Calculations with r2SCAN in VASP provide the band gap and volume per atom of the 11 crystals of space group I4/mmm that contain chlorine shown in the table below. It should be kept in mind that the mean atomic mass is determined by the formula, not by the calculations.

```
crystal        band gap (eV)  mean atomic mass (u)  volume per atom (Å³)
Cs2TeI4Cl2              1.72                   108                42.751
Cs2SnI4Cl2              0.89                   107                42.117
Cs2SnPbBr4Cl2           1.33                    98                38.913
Rb2SnBr4Cl2             1.91                    76                32.748
CsAuCl3                 0.78                    87                30.430
Na3ScCl4F2              4.80                    29                29.793
Au5Cl4F                 1.21                   115                27.651
Ag5Cl4F                 0.80                    70                21.314
Sr2CuCl2O2              0.00                    49                17.707
Cu5Cl4F                 0.27                    48                16.532
Ca3Cu2Cl2O4             0.00                    35                14.424
```

As a rule, though with some exceptions, the crystals with a larger volume per atom are also those with a larger band gap. Cs2SnI4Cl2 departs from this trend. Its volume per atom is larger than that of Na3ScCl4F2 (42.117 Å³ against 29.793 Å³), yet its band gap is smaller (0.89 eV against 4.80 eV).

Another such case is that of CsAuCl3 and Au5Cl4F. The volume per atom of CsAuCl3, 30.430 Å³, is larger than that of Au5Cl4F, 27.651 Å³, whereas the band gap of CsAuCl3 (0.78 eV) is smaller than that of Au5Cl4F (1.21 eV). Of the crystals in the table, 3 contain copper. Their mean band gap is 0.09 eV, while that of the remaining crystals is 1.68 eV.